### Crystals of three elements: longitudinal speed of sound, elastic constant C13, elastic constant C33 and elastic constant C12

The following table gives longitudinal speed of sound, elastic constant C13, elastic constant C33 and elastic constant C12 for 15 crystals of three elements. Each value is a calculated one. The method is GFN1-xTB, and the program is tblite 0.8.0.

| crystal | longitudinal speed of sound (km/s) | C13 (GPa) | C33 (GPa) | C12 (GPa) |
|---|---|---|---|---|
| ScIn5N6 (P31m) | 4.2 | 48 | 125.3 | 69.55 |
| Si5SnC6 (R3) | 9.4 | 80 | 435.6 | 121.23 |
| Si6GeSn5 (P3m1) | 4.5 | 47 | 120.5 | 46.95 |
| Ga3InP4 (P3m1) | 5.5 | 38 | 153.5 | 49.98 |
| Ga3InAs4 (P3m1) | 4.2 | 34 | 124.9 | 44.70 |
| AlB3P4 (P-4m2) | 9.4 | 79 | 237.4 | 39.98 |
| AlIn4P5 (I-4m2) | 5.0 | 58 | 88.3 | 41.55 |
| Ga6As5N (P3m1) | 4.4 | 32 | 122.7 | 51.68 |
| Si2GeSn3 (I-4m2) | 4.4 | 55 | 78.7 | 50.72 |
| Al3AsP2 (P-3m1) | 6.3 | 67 | 125.9 | 58.24 |
| Al3In4P7 (R3m) | 5.4 | 44 | 122.9 | 50.10 |
| In8AsP7 (R3) | 4.4 | 51 | 119.3 | 43.51 |
| Al2InP3 (P3m1) | 6.0 | 43 | 128.0 | 48.87 |
| Si9SnC2 (P3) | 7.8 | 62 | 214.5 | 83.82 |
| Si5SnC6 (P31m) | 9.4 | 81 | 434.6 | 122.21 |

- In most cases, a higher elastic constant C33 comes with a higher longitudinal speed of sound.
- ScIn5N6 and AlIn4P5 break the pattern. The elastic constant C33 is 125.3 GPa for ScIn5N6 and 88.3 GPa for AlIn4P5. The longitudinal speed of sound is 4.2 km/s for ScIn5N6 and 5.0 km/s for AlIn4P5, so that of ScIn5N6 is lower.
- Ga3InAs4 likewise goes against the tendency when set beside Si6GeSn5. Its elastic constant C33 of 124.9 GPa exceeds the 120.5 GPa of Si6GeSn5. However, the longitudinal speed of sound of Ga3InAs4 is lower: 4.2 km/s, against 4.5 km/s for Si6GeSn5.
- Compare ScIn5N6 and Al3AsP2. Their elastic constant C33 is almost equal, at 125.3 GPa and 125.9 GPa. Their longitudinal speed of sound differs, at 4.2 km/s and 6.3 km/s.
- Among these crystals, 3 contain carbon. Their mean longitudinal speed of sound is 8.9 km/s. For the rest it is 5.3 km/s.